The 14 crystals with the spinel structure that contain sulfur below are listed with their lattice parameter a and formation energy, computed by PET-OMat-S in UPET.

| crystal | a (Å) | formation energy (eV/atom) |
|---|---|---|
| Cr2HgS4 | 10.3395 | -0.5759 |
| CaCo2S4 | 10.1177 | -0.6911 |
| Mn2NiS4 | 9.5854 | -0.6163 |
| Al2CdS4 | 10.3689 | -0.9599 |
| Ti2CuS4 | 10.0127 | -1.1629 |
| CaTi2S4 | 10.7229 | -1.4346 |
| MgCo2S4 | 9.7908 | -0.6372 |
| CaCr2S4 | 10.5520 | -1.0174 |
| ZnIn2S4 | 10.7401 | -0.6240 |
| NiRh2S4 | 9.7184 | -0.4782 |
| Sc2CdS4 | 10.8319 | -1.5665 |
| CaAl2S4 | 10.6054 | -1.2559 |
| Cr2CdS4 | 10.3174 | -0.7147 |
| ZnCo2S4 | 9.6315 | -0.5204 |

A larger lattice parameter a mostly goes with a lower formation energy in these crystals. Counter to this, ZnIn2S4 combines a larger lattice parameter a than Ti2CuS4 (10.7401 Å against 10.0127 Å) with a higher formation energy (-0.6240 eV/atom against -1.1629 eV/atom). Of the crystals listed, NiRh2S4 has the highest formation energy (-0.4782 eV/atom) and Sc2CdS4 the lowest (-1.5665 eV/atom).